In the unnamed code, we ran r2SCAN calculations on 14 arsenic-doped crystals. The table holds the resulting maximum gap near the Fermi level and change in volume per atom.

```
crystal     crystal structure                      defect  max. gap near the Fermi level (eV)  change in volume (%)
Mg2AlAgTe4              I-42m  As-doped, cell of 40 atoms                               2.177                -1.151
Bi2S3O12                 C2/c  As-doped, cell of 34 atoms                               4.950                 0.303
AgGaS2                  I-42d  As-doped, cell of 32 atoms                               0.938                 0.818
Zn3Ga2Se6                  R3  As-doped, cell of 33 atoms                               1.488                -0.376
MgCd4Te4S                  Cm  As-doped, cell of 50 atoms                               1.281                -0.960
NaBiS2                   R-3m  As-doped, cell of 28 atoms                               1.521                 0.720
Zn3P2                P4_2/nmc  As-doped, cell of 40 atoms                               0.618                 0.624
MgS                 rock salt  As-doped, cell of 32 atoms                               2.791                 1.305
BaYAgTe3                 Cmcm  As-doped, cell of 36 atoms                               1.074                -0.961
TaNO                   P2_1/c  As-doped, cell of 24 atoms                               1.447                 3.829
Pb3SeS2                   P-1  As-doped, cell of 36 atoms                               0.555                -0.383
ZnAl2O4                spinel  As-doped, cell of 56 atoms                               3.109                 1.804
Sc4C3                   I-43d  As-doped, cell of 28 atoms                               0.462                 4.841
LiNbO2               P6_3/mmc  As-doped, cell of 32 atoms                               1.305                10.816
```

If you sort the crystals by change in volume per atom, the maximum gap near the Fermi level column shows no clear pattern. The 4 crystals that contain oxygen have a mean maximum gap near the Fermi level of 2.703 eV, the others one of 1.290 eV. Of all crystals in the table, As-doped Bi2S3O12 has the largest maximum gap near the Fermi level (4.950 eV), and As-doped Sc4C3 has the smallest maximum gap near the Fermi level (0.462 eV).